The table lists the band gap, mean nearest-neighbour distance and electron affinity of 16 films that contain aluminium, all calculated with PBEsol in VASP 6.6.1.

```
crystal,crystal structure,film,band gap (eV),mean nearest-neighbour distance (Å),electron affinity (eV)
AlGaS3(100),C2/m,15.1 Å,0.95,2.29,5.356
Al4GaP5(100),I-4,4.3 Å,0.69,2.30,5.091
AlGa4P5(100),I-4m2,7.7 Å,1.14,2.33,4.293
AlAs(001),Pa-3,13.9 Å,1.01,2.42,4.283
Al3P2N(110),–,"12 Å, N at the surface",0.55,2.14,4.283
AlGa4AsP4(100),Imm2,7.8 Å,1.07,2.34,4.246
AlGa2P2N(100),Imm2,3.6 Å,1.04,2.07,4.147
Al2Ga3Sb3As2(010),Cm,8.4 Å,0.74,2.51,4.118
Al2Ga2InSb5(11-20),R3m,8.8 Å,0.62,2.67,4.072
AlBAs2(11-20),R3m,5.5 Å,0.39,2.09,3.934
Al2GaN3(11-20),P3m1,4.7 Å,1.47,1.83,3.881
Al3Ga2Sb5(11-20),R3m,4.3 Å,1.24,2.62,3.779
AlN(110),rock salt,7.2 Å,0.77,1.96,3.761
AlGa2In2As5(11-20),R3m,4.1 Å,1.58,2.46,3.714
SrAl2Si2(11-20),–,"8 Å, Sr at the surface",0.38,2.60,3.296
CaLiAlF6(11-20),P312,10.0 Å,6.31,1.84,2.209
```

Knowing the band gap here tells you little about the mean nearest-neighbour distance. Looking at band gap, the range runs from 0.38 eV for SrAl2Si2(11-20) up to 6.31 eV for CaLiAlF6(11-20).